**On the c-axis thermal expansion coefficient at 300 K, Grüneisen parameter and volume per atom of crystals of space group P3m1 that contain germanium**

Calculations with PBEsol in VASP 6.6.1 gave the c-axis thermal expansion coefficient at 300 K, Grüneisen parameter and volume per atom of 10 crystals of space group P3m1 that contain germanium, which are collected in the table below.

| crystal | c-axis thermal expansion coefficient at 300 K (×10⁻⁶/K) | Grüneisen parameter at 300 K | volume per atom (Å³) |
|---|---|---|---|
| CaGaGeH | 24 | 1.3 | 16.978 |
| SrGaGeH | 23 | 1.2 | 18.585 |
| BaGaGeH | 19 | 1.2 | 20.429 |
| BaAlGeH | 20 | 1.2 | 20.650 |
| CaGeBH | 14 | 1.1 | 13.037 |
| SiGe | 4 | 0.6 | 21.306 |
| Si2Ge | 4 | 0.5 | 20.839 |
| Si3Ge | 3 | 0.5 | 20.618 |
| Si5Ge | 3 | 0.4 | 20.450 |
| Si7Ge | 3 | 0.4 | 20.330 |

Splitting the table gave a mean Grüneisen parameter of 0.5 for the 5 crystals that contain silicon and of 1.2 for the others. The Grüneisen parameter and the c-axis thermal expansion coefficient at 300 K generally rose together: a larger Grüneisen parameter mostly went with a larger c-axis thermal expansion coefficient at 300 K.